### Crystals of space group I-4: minimum direct gaps

For this table we took 12 crystals of space group I-4 and ran G0W0@PBE calculations in VASP to get their minimum direct gaps. We did not relax the structures in these runs. That had been done beforehand with PBEsol. The mean atomic mass in the table was not a calculated result. It followed directly from the formula.

```
crystal,minimum direct gap (eV),mean atomic mass (u)
VBO4,5.255,21.0
GaNO4,7.540,24.6
ScAl2GaN4,4.485,28.1
Si9Ge,1.687,32.5
ScAl2InN4,3.844,33.7
ZrTiS4,3.213,44.6
TiSnS4,2.537,49.1
AlBiO4,3.890,50.0
Ga2HgS4,2.686,66.9
Ga4InAs5,0.988,76.8
GeSnSe4,2.088,84.5
Ga2HgSe4,1.797,93.7
```

Looking down the minimum direct gap column, GaNO4 came out on top with 7.540 eV, while Ga4InAs5 was at the other end with 0.988 eV. There was a rough trend the other way round: a higher mean atomic mass tended to come with a smaller minimum direct gap. AlBiO4 and Si9Ge were among the cases that broke the trend. With 50.0 u, AlBiO4 had a mean atomic mass that was higher than the 32.5 u of Si9Ge, and still its minimum direct gap of 3.890 eV was larger than the 1.687 eV of Si9Ge. Among the 3 crystals that contain oxygen, the average minimum direct gap was 5.562 eV, against 2.592 eV among all the others.